Below are net spin moment per atom and mean nearest-neighbour distance for 8 films with (110) faces. These are calculated values, obtained with PBEsol in GPAW 26.7.0.

| crystal | crystal structure | film | net moment per atom (μB) | mean nearest-neighbour distance (Å) |
|---|---|---|---|---|
| Mn3Sn2Te5(110) | – | 10 Å, Sn at the surface | 1.199 | 2.77 |
| MnAl(110) | P4/mmm | 15.5 Å | 1.173 | 2.57 |
| TaMn2Al(110) | Heusler | 6.3 Å | 0.836 | 2.54 |
| Fe2CoRh(110) | Heusler | 8.2 Å | 2.160 | 2.45 |
| Al2CoAg(110) | P4mm | 4.5 Å | 0.000 | 2.45 |
| AlCo2Cu2(110) | Imm2 | 4.1 Å | 0.591 | 2.40 |
| Al3Fe2(110) | – | 7 Å, Fe at the surface | 0.425 | 2.34 |
| CoMoSi(110) | half-Heusler | 9.7 Å | 0.000 | 2.31 |

Mn3Sn2Te5(110) and CoMoSi(110) mark the two ends of the mean nearest-neighbour distance range. The value is 2.77 Å for Mn3Sn2Te5(110) and 2.31 Å for CoMoSi(110). Crystals with a larger mean nearest-neighbour distance mostly have a larger net spin moment per atom as well. Compare MnAl(110) with Fe2CoRh(110). The mean nearest-neighbour distance is 2.57 Å for MnAl(110) and 2.45 Å for Fe2CoRh(110). The net spin moment per atom is 1.173 μB for MnAl(110) and 2.160 μB for Fe2CoRh(110), so MnAl(110) has the smaller net spin moment per atom despite its larger mean nearest-neighbour distance.